# Table of crystals that contain nitrogen with effective electron mass, effective hole mass and minimum direct gap

I computed effective electron mass, effective hole mass and minimum direct gap for 10 crystals that contain nitrogen with vdW-DF-C09, using SIESTA 5.4.2. The results are in the table. Before computing the values, I relaxed the structures with PBEsol. The mean atomic mass is not computed. I derived it from the formula.

```
crystal,mean atomic mass (u),electron mass (mₑ),hole mass (mₑ),minimum direct gap (eV)
Si2GeN4 (P2_1/m),26.40,0.488,1.1,3.83
ZrSi5N8 (Pm),24.55,1.155,1.2,2.68
B2PN (I-42d),16.65,0.337,1.0,2.33
Li3TlH8N4 (I-4),18.08,1.264,2.8,1.72
ScInN2 (R3m),46.95,0.204,0.9,1.44
Y2ScInN4 (R3m),49.20,0.361,0.4,1.44
Li3InH8N4 (I-4),12.48,1.133,2.4,1.28
ZnGeN2 (R-3m),41.51,0.408,0.6,1.04
ScAl3In2N6 (P3m1),36.63,0.227,0.6,0.87
Ga5In3N8 (Pm),50.32,0.096,0.3,0.81
```

The effective electron mass and the effective hole mass tend to rise together in this table. One exception: Y2ScInN4 has a larger effective electron mass than ScInN2, 0.361 mₑ against 0.204 mₑ, but its effective hole mass is smaller, 0.4 mₑ against 0.9 mₑ. ZrSi5N8 and Li3InH8N4 have nearly the same effective electron mass, 1.155 mₑ and 1.133 mₑ, but clearly different effective hole masses: 1.2 mₑ and 2.4 mₑ. The 3 crystals that contain scandium have a mean effective electron mass of 0.264 mₑ. The others average 0.697 mₑ. The effective electron mass ranges from 0.096 mₑ for Ga5In3N8 to 1.264 mₑ for Li3TlH8N4.